Included here are 11 crystals that contain indium, each with its lattice thermal conductivity at 300 K, density and formation energy. The calculations were carried out in the unnamed plane-wave code at the r2SCAN level.

| crystal | structure | lattice thermal conductivity at 300 K (W/(m K)) | density (g/cm³) | formation energy (eV/atom) |
|---|---|---|---|---|
| YSc2In2N5 | R-3m | 9 | 6.35 | −1.2067 |
| Ga3In5Sb8 | I-4m2 | 11 | 5.56 | −0.2120 |
| YSc2In2N5 | C2/m | 8 | 6.34 | −1.2084 |
| AlGa2InSb4 | Amm2 | 17 | 5.22 | −0.2273 |
| Ga2In4Sb3As3 | P3m1 | 10 | 5.51 | −0.2681 |
| Al5InAs6 | C222 | 30 | 4.08 | −0.5874 |
| InCuTe2 | P-4m2 | 8 | 5.93 | −0.3627 |
| In2CuAsTe2 | I-4m2 | 9 | 5.80 | −0.3714 |
| In4Sb3As | P-43m | 12 | 5.58 | −0.2653 |
| In7Sb6As | R3m | 11 | 5.57 | −0.2532 |
| Al3Ga2InN6 | P3m1 | 99 | 5.03 | −0.9826 |

Crystals with a higher density generally have a lower lattice thermal conductivity at 300 K, although the pattern is not without exceptions. The trend does not hold for In4Sb3As and Ga2In4Sb3As3. Although In4Sb3As has the higher density of the two (5.58 g/cm³ versus 5.51 g/cm³), its lattice thermal conductivity at 300 K of 12 W/(m K) is higher than that of Ga2In4Sb3As3 (10 W/(m K)).

Likewise, YSc2In2N5 (R-3m) has a higher density than InCuTe2 (6.35 g/cm³ versus 5.93 g/cm³), whilst its lattice thermal conductivity at 300 K is higher (9 W/(m K) versus 8 W/(m K)). The 3 crystals that contain aluminium have a mean lattice thermal conductivity at 300 K of 49 W/(m K). For the remaining entries the mean is 10 W/(m K).